We calculated the band gaps for 10 crystals that contain germanium using GAM in VASP, and the results are gathered in the table. The crystal structures were relaxed beforehand with r2SCAN, a different method from the one used for the values here. The mean atomic mass column is derived from the formula and is not a computed property.

| crystal | mean atomic mass (u) | band gap (eV) |
|---|---|---|
| Cu2GeTe3 (Imm2) | 97.1 | 0.00 |
| Cu2HgGeTe4 (I-42m) | 113.8 | 0.00 |
| MnCu4HgGe2Te8 (Amm2) | 104.7 | 0.00 |
| HfCo4Ge6 (I-42m) | 77.3 | 0.00 |
| GeSn3O8 (Immm) | 46.4 | 1.22 |
| GeSnO4 (I4_1md) | 42.6 | 1.36 |
| Ge3SnO8 (Immm) | 38.7 | 1.53 |
| GeO2 (rutile) | 34.9 | 1.91 |
| Si3Ge2SnN8 (Cc) | 32.9 | 2.96 |
| HfSi3Ge2N8 (Cc) | 37.1 | 3.19 |

The band gap mostly runs against the mean atomic mass. Crystals whose mean atomic mass is higher generally show a smaller band gap. The trend does not hold for HfSi3Ge2N8 compared with GeO2. Although HfSi3Ge2N8 has the higher mean atomic mass, 37.1 u against 34.9 u, its band gap of 3.19 eV is larger than the 1.91 eV of GeO2. For the 3 entries that contain tellurium, the band gap averages 0.00 eV. For all other entries the average is 1.74 eV.